Calculated band gap, mean nearest-neighbour distance and ionisation energy for films with (100) faces

Below are 16 films with (100) faces. For each one, the table gives band gap, mean nearest-neighbour distance and ionisation energy. The values come from r2SCAN calculations in the unnamed plane-wave code.

```
crystal           crystal structure    film  band gap (eV)  mean nearest-neighbour distance (Å)  ionisation energy (eV)
SrCl2(100)                     Pnnm   6.6 Å           5.84                               2.8230                     7.8
K2Na3Cl5(100)                I4/mmm   6.3 Å           4.82                               2.8368                     6.1
SrCaTi2O6(100)                I-42m   5.5 Å           3.64                               1.9482                     5.8
Mg2CdSeS2(100)               Cmc2_1   6.2 Å           3.23                               2.4215                     6.3
SrTiO3(100)                  I4/mcm   8.3 Å           2.83                               1.9973                     6.4
GaAg2BS4(100)                   I-4   8.2 Å           2.02                               2.0965                     6.0
TiWO5(100)                   Pmn2_1   9.5 Å           1.51                               1.7772                     6.8
Sc3Al2N5(100)                  C2/m  10.4 Å           1.42                               2.0259                     4.6
MgZn2Hg2Te5(100)              I-4m2   8.9 Å           1.31                               2.6794                     5.3
Cd2SiSnP4(100)                  I-4   8.6 Å           1.08                               2.3610                     5.2
BeCdSn2P4(100)                  I-4   8.5 Å           1.07                               2.3353                     5.0
BaSrCa2Sb2O(100)               I4mm   4.8 Å           0.96                               2.7118                     2.4
GeSn4Te5(100)                    I4   4.9 Å           0.57                               2.8231                     4.5
CuAsS(100)                     Pnma   5.6 Å           0.49                               2.2309                     4.6
In2CuAsSe2(100)               I-4m2   8.4 Å           0.33                               2.5030                     4.8
BaZn2P2(100)                 I4/mmm   5.9 Å           0.31                               2.5405                     3.8
```

The band gap ranges from 0.31 eV for BaZn2P2(100) to 5.84 eV for SrCl2(100). Band gap and ionisation energy tend to go together. Where the band gap is larger, the ionisation energy is usually higher too. The tendency does not hold for SrCaTi2O6(100) and TiWO5(100). The band gap is 3.64 eV for SrCaTi2O6(100) and 1.51 eV for TiWO5(100). The ionisation energy is 5.8 eV for SrCaTi2O6(100) and 6.8 eV for TiWO5(100), so lower for SrCaTi2O6(100).